Computed effective electron mass and band gap of crystals that contain carbon

The values below were calculated, not measured. They cover effective electron mass and band gap for 7 crystals that contain carbon and were obtained with optB86b-vdW in VASP. Before these calculations, the structures had been relaxed with PBEsol. Mean atomic masses were taken from the formulas and were not a result of the calculations.

| crystal | structure | mean atomic mass (u) | electron mass (mₑ) | band gap (eV) |
|---|---|---|---|---|
| VGaC2 | R3m | 36.2 | 0.563 | 0.519 |
| CaC2 | P-1 | 21.4 | 0.443 | 1.318 |
| Na6Mn2AsPC2O14 | Pm | 23.1 | 0.573 | 1.539 |
| Na3MnAsCO7 | P2_1/m | 24.8 | 0.532 | 1.137 |
| Na3MnPCO7 | P2_1/m | 21.5 | 0.540 | 2.110 |
| Ge3C5 | P-43m | 34.7 | 0.353 | 1.176 |
| SnC | P6_3mc | 65.4 | 0.091 | 0.898 |

The band gap ranged from 0.519 eV for VGaC2 to 2.110 eV for Na3MnPCO7. A tendency showed between band gap and mean atomic mass: as one rose, the other mostly fell. The comparison of Na6Mn2AsPC2O14 with CaC2 ran the other way. With 1.539 eV against 1.318 eV, Na6Mn2AsPC2O14 had the larger band gap, yet its mean atomic mass of 23.1 u was higher than the 21.4 u of CaC2. A mean band gap of 1.595 eV was found for the 3 crystals that contain oxygen, and of 0.978 eV for the others. These results say nothing about whether each crystal can be made. Some of them exist only on paper.